Results for crystals of space group Pmc2_1: formation energy and minimum direct gap

Using the unnamed code with PBEsol, we calculated the formation energy and minimum direct gap of 14 crystals of space group Pmc2_1. The table summarizes the values.

```
crystal     formation energy (eV/atom)  minimum direct gap (eV)
Na2SrCdSb2                     -0.6194                      0.2
K2SrCdSb2                      -0.6299                      0.4
ZnCdTe2                        -0.3799                      0.9
MgCdTe2                        -0.5998                      1.5
GaAlP2                         -0.4852                      1.5
MgZnTe2                        -0.5949                      1.6
ZnAlNO                         -1.5326                      2.3
CaAlNO                         -2.0573                      2.3
ZnBeSe2                        -0.7158                      2.3
SrSc2TiO6                      -3.2250                      2.4
ZnBeS2                         -0.9492                      3.2
SrSc2ZrO6                      -3.4227                      3.7
SrSc2HfO6                      -3.4277                      4.0
ZrSiO4                         -3.0415                      4.9
```

- At the upper end of the minimum direct gap values is ZrSiO4, with 4.9 eV. At the lower end is Na2SrCdSb2, with 0.2 eV.
- The formation energy and the minimum direct gap mostly move in opposite directions. A crystal with a higher formation energy usually has a smaller minimum direct gap.
- Comparing GaAlP2 with Na2SrCdSb2 shows an exception. The formation energy of GaAlP2 is higher (-0.4852 eV/atom against -0.6194 eV/atom), while its minimum direct gap is larger (1.5 eV against 0.2 eV).
- Another exception is MgZnTe2 compared with K2SrCdSb2. The formation energy of MgZnTe2 is higher, at -0.5949 eV/atom versus -0.6299 eV/atom, but its minimum direct gap (1.6 eV) is larger than that of K2SrCdSb2 (0.4 eV).
- Splitting the table by whether the crystals contain cadmium gives 4 crystals with a mean minimum direct gap of 0.8 eV, and a mean of 2.8 eV for the rest.

It should be kept in mind that some of these crystals exist only on paper. Calculations like these cannot show whether they can be made.